Calculated band gap and effective hole mass for crystals of space group Pm-3m

The following table gathers the band gap and effective hole mass of 6 crystals of space group Pm-3m. All values come from calculations with PBE, carried out in Elk. Before these calculations were made, the crystal structures had been relaxed with a different method, PBEsol.

```
crystal   band gap (eV)  hole mass (mₑ)
Ca3PCl3             1.7             0.4
Ca3PF3              2.3             0.5
Sr3PCl3             1.6             0.4
Sr3SbCl3            1.6             0.3
Na3LiH4             3.6             1.0
Ca3PH3              2.4             1.6
```

In the table, Ca3PH3 has the largest effective hole mass and Sr3SbCl3 the smallest, with values of 1.6 mₑ and 0.3 mₑ respectively. On the whole, crystals with a larger band gap also tend to have a larger effective hole mass, although the trend is not without exceptions. Na3LiH4 is one case that doesn't fit. Its band gap of 3.6 eV is larger than the 2.4 eV of Ca3PH3. Its effective hole mass of 1.0 mₑ is smaller than the 1.6 mₑ of Ca3PH3. The 3 crystals that contain chlorine have a mean effective hole mass of 0.4 mₑ, while the remaining ones average 1.0 mₑ.